Effective electron mass and minimum direct gap in a set of crystals of two elements

The table below lists the effective electron mass and minimum direct gap of 7 crystals of two elements, as calculated with RPBE in VASP. The atomic positions and cell shapes had been optimized beforehand with PBEsol. The mean atomic mass is not a result of the calculations but follows directly from the chemical formula.

| crystal | structure | electron mass (mₑ) | minimum direct gap (eV) | mean atomic mass (u) |
|---|---|---|---|---|
| TiO2 | Pbca | 1.59 | 2.36 | 26.62 |
| TiO2 | P6_222 | 1.19 | 3.54 | 26.62 |
| ZrS2 | Pca2_1 | 0.82 | 1.21 | 51.78 |
| SiO2 | P6_222 | 0.52 | 5.92 | 20.03 |
| GeO2 | P6_222 | 0.39 | 3.18 | 34.88 |
| SnO2 | P6_222 | 0.36 | 2.20 | 50.24 |
| Si5Ge9 | R3m | 0.26 | 0.68 | 56.72 |

At the upper end of the range of minimum direct gaps stands SiO2 with 5.92 eV, and at the lower end Si5Ge9 with 0.68 eV. As a rule, those crystals whose minimum direct gap is larger have a mean atomic mass that is lower. An exception is GeO2 compared with TiO2 (Pbca). Its minimum direct gap is larger: 3.18 eV versus 2.36 eV. Its mean atomic mass is higher: 34.88 u versus 26.62 u. Along the series SiO2 5.92 eV, GeO2 3.18 eV, SnO2 2.20 eV, which differ only in one element from the same group, the minimum direct gap becomes smaller at each step.